The table below has 17 crystals of three elements in it. The columns are bulk modulus, minimum optical phonon frequency and Young's modulus. None of it is measured. It all comes from PET-OMat-S runs in UPET.

| crystal | structure | bulk modulus (GPa) | min. optical phonon at Γ (cm⁻¹) | Young's modulus (GPa) |
|---|---|---|---|---|
| In4CuAu | I422 | 61.4 | 32.56 | 12.9 |
| Ag3Au3Sb2 | P-6m2 | 86.0 | 19.46 | 17.1 |
| Ge3SnPb2 | I-4m2 | 40.3 | 35.42 | 55.3 |
| Ga3InSb4 | Amm2 | 41.6 | 30.72 | 60.6 |
| TaSnS8 | P422 | 42.0 | 45.53 | 60.6 |
| Nb5Cr4W | P4/mmm | 204.1 | 34.61 | 117.2 |
| LaRu3Sn2 | P6/mmm | 132.7 | -93.31 | 144.0 |
| Mn3FeNi4 | P4/mmm | 145.2 | 88.46 | 147.7 |
| Hf3Ga3Mo2 | P6_3/mcm | 142.3 | 60.87 | 181.3 |
| Al4PN3 | P-43m | 154.7 | 231.29 | 210.8 |
| Co3Ni2Pd2 | R3m | 186.2 | 52.50 | 213.2 |
| ZrNbC | P2/m | 159.2 | 160.50 | 214.4 |
| FeCoNi2 | P-3m1 | 174.1 | 104.31 | 215.4 |
| Ru4Si3Ge | R3 | 187.4 | 135.88 | 217.2 |
| Al3CuRu2 | Cmmm | 169.3 | 133.20 | 245.4 |
| Mo3Si4Ge2 | C2/m | 183.7 | 150.08 | 346.9 |
| Cr2WB3 | Amm2 | 287.3 | 128.75 | 447.9 |

Now compare the minimum optical phonon frequency with the Young's modulus. A higher minimum optical phonon frequency mostly comes with a higher Young's modulus. The trend isn't perfect. Compare Al4PN3 with Cr2WB3. Minimum optical phonon frequency: 231.29 cm⁻¹ and 128.75 cm⁻¹. Young's modulus: 210.8 GPa and 447.9 GPa. So Al4PN3 has the higher minimum optical phonon frequency, but its Young's modulus is lower. Which crystal has the highest minimum optical phonon frequency? That's Al4PN3, at 231.29 cm⁻¹. The lowest belongs to LaRu3Sn2, at -93.31 cm⁻¹. Average the minimum optical phonon frequency over the 3 crystals that contain tin. You get -4.12 cm⁻¹. Over the rest, 97.37 cm⁻¹. Here are the phonon frequencies. Watch for negative values. Each one marks an imaginary frequency. That tells us this form of the structure is not stable.